This table holds calculated lattice parameter a and elastic constant C44 for 7 crystals of space group Fm-3m. The calculations used RPBE as implemented in SIESTA. Whether each crystal can actually be made is not settled by these calculations. Some are known only on paper.

| crystal | a (Å) | C44 (GPa) |
|---|---|---|
| Cs2LaAgCl6 | 11.258 | 5.91 |
| Cs2NaLaCl6 | 11.319 | 7.33 |
| Cs2LiLaCl6 | 11.028 | 10.10 |
| Sr3In | 8.754 | 12.95 |
| HfNbCl6 | 9.893 | 13.60 |
| TiNbCl6 | 9.722 | 16.54 |
| Ba2TaAlO6 | 8.093 | 126.49 |

Where the elastic constant C44 is higher, the lattice parameter a is usually smaller. Cs2NaLaCl6 has a higher elastic constant C44 than Cs2LaAgCl6 (7.33 GPa against 5.91 GPa). Its lattice parameter a is nevertheless larger: 11.319 Å against 11.258 Å. Of all entries, Ba2TaAlO6 shows the highest elastic constant C44 (126.49 GPa) and Cs2LaAgCl6 the lowest elastic constant C44 (5.91 GPa).